For 11 crystals of three elements, the longitudinal speed of sound, volume per atom, transverse speed of sound and Poisson's ratio were calculated with MACE-MPA-0 using MACE and are given below.

```
crystal,structure,longitudinal speed of sound (km/s),volume per atom (Å³),transverse speed of sound (km/s),Poisson's ratio
SrSiO3,cubic perovskite,8.6,10.07,5.2,0.21
ScCrO3,R32,8.5,11.14,4.5,0.31
Nb5SiC6,P31m,7.2,12.79,3.3,0.37
Al2NiRu,P4/mmm,7.0,12.90,4.0,0.26
Ta3Nb3Si4,Amm2,6.3,15.44,3.6,0.27
MnCrO4,P2_1/m,6.3,10.62,3.5,0.27
LuScO3,R3,6.2,12.73,3.4,0.29
TaNbMo,P3m1,5.1,17.26,2.2,0.39
Ta5CoMo4,P4/mmm,5.1,16.40,2.4,0.36
Ga2PN,P3m1,4.9,16.10,2.8,0.27
In3AuSn,Cm,2.4,25.49,0.9,0.41
```

In most cases, the volume per atom is smaller where the transverse speed of sound is higher. Compared with MnCrO4, Al2NiRu has a higher transverse speed of sound, 4.0 km/s against 3.5 km/s, and nevertheless a larger volume per atom, 12.90 Å³ against 10.62 Å³. Another counterexample involves Ta3Nb3Si4 and Nb5SiC6. Although Ta3Nb3Si4 has the higher transverse speed of sound of the two (3.6 km/s against 3.3 km/s), its volume per atom of 15.44 Å³ is larger than the value of 12.79 Å³ for Nb5SiC6. At the extremes of volume per atom lie In3AuSn, with 25.49 Å³, and SrSiO3, with 10.07 Å³.